For this exercise we take 10 crystals of space group Imm2 and tabulate their formation energy, mean nearest-neighbour distance and Poisson's ratio. Every value was calculated with PBE, using the unnamed plane-wave code.

| crystal | formation energy (eV/atom) | mean nearest-neighbour distance (Å) | Poisson's ratio |
|---|---|---|---|
| TiNbMo2 | −0.1262 | 2.7198 | 0.345 |
| ZnHg2Te3 | −0.2579 | 2.7468 | 0.317 |
| HfPtSe2S2 | −0.8279 | 2.4845 | 0.277 |
| GaIn2Sb3 | −0.1276 | 2.7549 | 0.265 |
| Cs3Rb2Ca2As3 | −0.5317 | 3.4669 | 0.258 |
| Al3As2P | −0.5358 | 2.4191 | 0.256 |
| TiNb3N4 | −1.1970 | 2.2023 | 0.234 |
| Ca3Al2GaSb | −0.4881 | 2.8682 | 0.230 |
| TiTaN2 | −1.2487 | 2.1713 | 0.230 |
| Si2N2O | −1.5739 | 1.6772 | 0.209 |

The formation energy and the Poisson's ratio broadly rise together: the crystals with a higher formation energy are, for the most part, those with a higher Poisson's ratio. Compare Ca3Al2GaSb with HfPtSe2S2. The formation energy of Ca3Al2GaSb is higher (−0.4881 eV/atom against −0.8279 eV/atom), while its Poisson's ratio is lower (0.230 against 0.277). A near match in formation energy between TiNbMo2 and GaIn2Sb3 (−0.1262 eV/atom against −0.1276 eV/atom) does not carry over to the Poisson's ratio, which is 0.345 for TiNbMo2 and 0.265 for GaIn2Sb3.